# Table of density, formation energy and volume per atom: crystals that contain cobalt

For each of 11 crystals that contain cobalt, the table lists the density, formation energy and volume per atom. These are computed values, obtained with SevenNet-l3i5 as implemented in SevenNet.

| crystal | density (g/cm³) | formation energy (eV/atom) | volume per atom (Å³) |
|---|---|---|---|
| Fe3Co10Ni (P3m1) | 9.3 | 0.0341 | 10.4 |
| CoNi3 (I4/mmm) | 9.0 | 0.0014 | 10.8 |
| MnFe2CoGe2 (P3m1) | 8.7 | −0.1782 | 11.9 |
| CrCo2Ge (Heusler) | 8.5 | −0.1574 | 11.8 |
| Cd2CoNiSb8 (P-1) | 7.4 | −0.0716 | 24.7 |
| Ti3Co3Si2Ge (P-6) | 6.3 | −0.7677 | 13.2 |
| Al6CoCu4Ru (P2/m) | 5.8 | −0.2775 | 13.8 |
| FeCoNiSi6 (Imm2) | 4.9 | −0.4698 | 12.8 |
| EuAl9CoPd (P-6m2) | 4.3 | −0.4416 | 18.2 |
| Ti4Al7Co (Imm2) | 4.0 | −0.4530 | 15.3 |
| Al5Co (I4/mcm) | 3.4 | −0.3371 | 15.6 |

In most cases, the crystals with a higher density are those with a smaller volume per atom. Compare Cd2CoNiSb8 with FeCoNiSi6. The density of Cd2CoNiSb8 is higher (7.4 g/cm³ against 4.9 g/cm³), while its volume per atom is larger (24.7 Å³ against 12.8 Å³), contrary to the tendency. Why is Cd2CoNiSb8 denser than FeCoNiSi6 when its volume per atom is larger? Density is the mean atomic mass divided by the volume per atom, and the mean atomic mass of Cd2CoNiSb8 is 109.7 u, compared with 38.0 u for FeCoNiSi6. The heavier atoms more than make up for the larger volume. The 3 crystals that contain iron have a mean volume per atom of 11.7 Å³. For the others, the mean is 15.4 Å³. The volume per atom ranges from 10.4 Å³ for Fe3Co10Ni to 24.7 Å³ for Cd2CoNiSb8.

Calculations of this kind do not show whether all of these crystals can be made, and some of them exist only on paper.